## Calculated effective electron mass and band gap of sheets that contain selenium

The following table contains calculated effective electron mass and band gap for 8 sheets that contain selenium. The calculations used PBEsol as implemented in VASP.

| crystal | electron mass (mₑ) | band gap (eV) |
|---|---|---|
| AgBiAs2Se6 | 0.11 | 0.7 |
| Hg2Sb2Se5S | 0.16 | 0.7 |
| AlGaTl2Te2Se2 | 0.16 | 0.8 |
| Ge2Sn2SeS7 | 0.39 | 0.8 |
| Pt3SnSe8 | 0.43 | 1.0 |
| Na2SnH6Se6 | 0.60 | 1.9 |
| Mo2Te2SeS | 0.74 | 1.3 |
| Pt4Te4SeS3 | 1.12 | 0.9 |

Averaged over the 3 crystals that contain tin, the band gap is 1.2 eV. Over the other crystals it is 0.9 eV. In general, the band gap is larger where the effective electron mass is larger. Pt4Te4SeS3 departs from this tendency: its effective electron mass is larger than that of Na2SnH6Se6 (1.12 mₑ against 0.60 mₑ), yet its band gap is smaller (0.9 eV against 1.9 eV).